In the table, 8 crystals of three elements appear with their mean nearest-neighbour distance, bulk modulus and Debye temperature. Each value was calculated with PET-OMat-S in UPET 0.3.1.

| crystal | mean nearest-neighbour distance (Å) | bulk modulus (GPa) | elastic Debye temperature (K) |
|---|---|---|---|
| CsLaS2 (R-3m) | 3.09 | 35.9 | 223.33 |
| TiPt6Si2 (P-6) | 2.52 | 201.6 | 227.12 |
| Zn4NiCu3 (I4/mmm) | 2.58 | 120.3 | 308.06 |
| AlSb2P3 (P-3m1) | 2.69 | 82.0 | 356.97 |
| Li3CoF6 (R-3) | 1.89 | 50.7 | 406.32 |
| Al6Co2Ni (P-31m) | 2.46 | 115.2 | 450.69 |
| MgMnO2 (Cm) | 2.02 | 107.5 | 458.63 |
| Al3PN2 (Cmc2_1) | 1.99 | 141.7 | 784.29 |

Of all entries, CsLaS2 had the largest mean nearest-neighbour distance (3.09 Å) and Li3CoF6 the smallest mean nearest-neighbour distance (1.89 Å). As a rule, though not without exceptions, the crystals with the larger mean nearest-neighbour distance were those with the lower Debye temperature. For AlSb2P3 compared with TiPt6Si2, the tendency was reversed. The mean nearest-neighbour distance was 2.69 Å against 2.52 Å, while the Debye temperature was 356.97 K against 227.12 K, so AlSb2P3 had the larger mean nearest-neighbour distance and still the higher Debye temperature. With a mean nearest-neighbour distance of 2.02 Å, MgMnO2 was close to Al3PN2 at 1.99 Å. Their Debye temperatures, however, were clearly apart, at 458.63 K and 784.29 K.